## Crystals of space group Pm: net spin moment per atom and formation energy

For 9 crystals of space group Pm, the net spin moment per atom and formation energy were calculated with PBEsol, using the unnamed plane-wave code, and are given below.

| crystal | net moment per atom (μB) | formation energy (eV/atom) |
|---|---|---|
| FeCo3B4 | 0.08 | -0.45 |
| Hf2TiTaO8 | 0.08 | -3.17 |
| V3Ni4Si | 0.17 | -0.26 |
| MnNiB2P2 | 0.31 | -0.10 |
| GdY3Al4O12 | 0.35 | -3.42 |
| MnCo2Ni6Pd3 | 1.01 | 0.02 |
| Co8CuAg2Ir | 1.10 | 0.21 |
| Co10NiPt5 | 1.28 | -0.05 |
| Mn3Fe2Ni4Pt3 | 1.31 | -0.08 |

In most cases, a higher formation energy went with a larger net spin moment per atom. One counterexample was FeCo3B4, whose formation energy of -0.45 eV/atom was higher than that of GdY3Al4O12, at -3.42 eV/atom. Its net spin moment per atom, 0.08 μB, was nevertheless smaller than the 0.35 μB found for GdY3Al4O12. The highest formation energy in the table, 0.21 eV/atom, was found for Co8CuAg2Ir. The lowest, -3.42 eV/atom, was found for GdY3Al4O12.